**Results for crystals with the rock-salt structure: maximum zone-centre phonon frequency without LO shift and mean nearest-neighbour distance**

This table collects the maximum zone-centre phonon frequency without LO shift and mean nearest-neighbour distance of 11 crystals with the rock-salt structure. The values come from r2SCAN+SOC calculations carried out in the unnamed code. Mean atomic mass is determined by the formula and was not calculated.

```
crystal  max. phonon at Γ, no LO shift (cm⁻¹)  mean atomic mass (u)  mean nearest-neighbour distance (Å)
ScP                                       301                 37.97                                2.659
ZrN                                       488                 52.62                                2.293
ScN                                       301                 29.48                                2.249
TiN                                       523                 30.94                                2.116
ScSb                                      209                 83.36                                2.941
ScTe                                      199                 86.28                                2.943
ScAs                                      234                 59.94                                2.737
ScS                                       316                 38.51                                2.605
HfN                                       492                 96.25                                2.262
ScSe                                      238                 61.96                                2.731
ScBi                                      188                126.97                                3.000
```

The largest mean nearest-neighbour distance in the table belongs to ScBi (3.000 Å), the smallest to TiN (2.116 Å). The maximum zone-centre phonon frequency without LO shift and the mean nearest-neighbour distance broadly move in opposite directions across the table.

An exception is ZrN. With a higher maximum zone-centre phonon frequency without LO shift than ScN (488 cm⁻¹ and 301 cm⁻¹), it has the larger mean nearest-neighbour distance (2.293 Å and 2.249 Å). In the series ScN 2.249 Å, ScP 2.659 Å, ScAs 2.737 Å, ScSb 2.941 Å, ScBi 3.000 Å, only one element changes, moving down its group, and the mean nearest-neighbour distance increases each time.